Calculated density and mean nearest-neighbour distance of crystals that contain tellurium

The density and mean nearest-neighbour distance of 10 crystals that contain tellurium are listed below. They were computed with UPET 0.3.1, using PET-OMAD-S. Unlike the other columns, the mean atomic mass comes from the formula alone. Whether each crystal can be made is not settled by such calculations. Some of them exist only on paper.

| crystal | structure | mean atomic mass (u) | density (g/cm³) | mean nearest-neighbour distance (Å) |
|---|---|---|---|---|
| NaAgHgTe2 | P-4m2 | 117.33 | 6.6 | 2.8840 |
| GeBi2Te3Se | Imm2 | 136.05 | 7.1 | 2.8255 |
| MgCdTe2 | R3m | 97.98 | 4.8 | 2.7970 |
| PdPt2Te6 | R-3 | 140.24 | 9.7 | 2.7049 |
| GaAgTeSe | Cm | 96.04 | 7.2 | 2.6558 |
| BaCuTeF | P4/nmm | 86.87 | 6.5 | 2.6422 |
| Mg4TeSe3 | R3m | 57.72 | 3.4 | 2.5926 |
| Cd3Hg3TeSe2S3 | P31m | 110.06 | 6.6 | 2.5740 |
| NiPtTe2 | R3m | 127.24 | 10.1 | 2.5431 |
| Zn4Te2SeS | P3m1 | 78.47 | 5.4 | 2.4659 |

The density is highest for NiPtTe2, with 10.1 g/cm³. It is lowest for Mg4TeSe3, with 3.4 g/cm³. The table shows a link between the two properties. A higher density mostly comes with a higher mean atomic mass.

GaAgTeSe and NaAgHgTe2 go against this tendency. The density of GaAgTeSe is higher, 7.2 g/cm³ against 6.6 g/cm³. Yet its mean atomic mass is lower, 96.04 u against 117.33 u. NaAgHgTe2 is less dense than GaAgTeSe, although its atoms are heavier. Its atoms take up more room: 29.68 Å³ against 22.16 Å³. This explains the difference, since density is mean atomic mass over volume per atom.